### Maximum atomic spin moment and maximum gap near the Fermi level of point defects in crystals that contain niobium

This table holds calculated maximum atomic spin moment and maximum gap near the Fermi level for 11 point defects in crystals that contain niobium. The method is SCAN, the program VASP. The structures were relaxed beforehand with PBEsol.

\begin{tabular}{lrrrr}
\hline
crystal & crystal structure & defect & max. spin moment of an atom (μB) & max. gap near the Fermi level (eV) \\
\hline
Li2TaNbO6 & R3 & Li vacancy (site 2 of 2), cell of 39 atoms & 0.1 & 3.6 \\
LaNbO4 & I4\_1/a & La vacancy, cell of 23 atoms & 0.5 & 3.6 \\
YNbGe2O8 & I-4 & In-doped, cell of 24 atoms & 0.1 & 3.3 \\
ScNbGe2O8 & I-4 & Nb-on-Ge antisite (site 2 of 2), cell of 24 atoms & 0.4 & 2.9 \\
K3Ta2NbB2O12 & Amm2 & O vacancy (site 4 of 7), cell of 39 atoms & 0.6 & 2.6 \\
YScNb2O8 & P2 & Nb vacancy (4-fold site), cell of 23 atoms & 0.9 & 1.9 \\
YNbO4 & P2/c & Nb vacancy, cell of 23 atoms & 0.8 & 1.7 \\
NaLiNb2O6 & R3 & Li-on-Nb antisite (site 1 of 2), cell of 40 atoms & 0.7 & 1.7 \\
La2TaNbO8 & C2 & As-doped, cell of 24 atoms & 0.4 & 1.2 \\
TaNbAl2N4O2 & P1 & Si-doped, cell of 30 atoms & 0.2 & 1.1 \\
NbCu3Se2S2 & Cmm2 & Nb vacancy, cell of 31 atoms & 0.2 & 0.9 \\
\hline
\end{tabular}

Sorting by maximum atomic spin moment leaves the maximum gap near the Fermi level without any clear pattern.